**How crystals that contain hafnium compare in formation energy, density of states near the Fermi level, density and mean nearest-neighbour distance**

VASP 6.6.1 calculations at the PBEsol level supplied the formation energy, density of states near the Fermi level, density and mean nearest-neighbour distance of the 6 crystals that contain hafnium collected here.

| crystal | structure | formation energy (eV/atom) | DOS within 0.2 eV of the Fermi level (states/eV per atom) | density (g/cm³) | mean nearest-neighbour distance (Å) |
|---|---|---|---|---|---|
| Hf2TiVN4 | I4/mmm | -1.724 | 0.56 | 10.291 | 2.17 |
| HfTiSi2 | R-3m | -0.542 | 0.18 | 6.842 | 2.56 |
| HfNi4Sn | F-43m | -0.430 | 0.86 | 11.189 | 2.54 |
| Ca3Hf3Sn2C2 | P-4m2 | -0.380 | 0.51 | 7.575 | 2.48 |
| Hf2Pd | I4/mmm | -0.530 | 0.59 | 13.703 | 2.85 |
| Zr2HfMoC2N2 | Cm | -0.805 | 0.51 | 8.747 | 2.23 |

- At the top stands HfNi4Sn, whose density of states near the Fermi level of 0.86 states/eV per atom is the highest in the table. At the other end lies HfTiSi2, at 0.18 states/eV per atom.
- As a rule, though not without exceptions, the density is higher where the density of states near the Fermi level is higher.
- HfNi4Sn and Hf2Pd do not fit the pattern. The density of states near the Fermi level of HfNi4Sn, 0.86 states/eV per atom, is higher than that of Hf2Pd, 0.59 states/eV per atom, but its density is lower: 11.189 g/cm³ versus 13.703 g/cm³.